Calculations with LDA, run in VASP 6.6.1, supply the volume per atom and density of states near the Fermi level of the 8 crystals of space group Fm-3m in the table. Unlike the other columns, the mean atomic mass needs no calculation, since the formula fixes it.

| crystal | volume per atom (Å³) | DOS within 0.2 eV of the Fermi level (states/eV per atom) | mean atomic mass (u) |
|---|---|---|---|
| Ca2TiBiO6 | 13.222 | 0.188 | 43.3 |
| Mn6GaPdN2 | 10.056 | 1.103 | 53.4 |
| Sr2NbPbO6 | 14.779 | 0.181 | 57.1 |
| Ba2ScSbS6 | 23.746 | 0.260 | 63.4 |
| Ba2HfTaO6 | 13.579 | 0.186 | 73.0 |
| AlAg3 | 15.767 | 0.254 | 87.6 |
| Nb3W | 16.599 | 1.018 | 115.6 |
| Ta3W | 16.722 | 0.986 | 181.7 |

A larger volume per atom usually goes with a higher mean atomic mass, although the trend is not strict. One exception involves Ba2ScSbS6 and AlAg3. Although Ba2ScSbS6 has the larger volume per atom, with 23.746 Å³ against 15.767 Å³, its mean atomic mass of 63.4 u is lower than that of AlAg3, 87.6 u. With almost equal volume per atom (16.599 Å³ for Nb3W, 16.722 Å³ for Ta3W), the two crystals still reach quite different values of mean atomic mass, 115.6 u and 181.7 u.

Calculations of this kind do not show whether all of these crystals can be made, and some of them exist only on paper.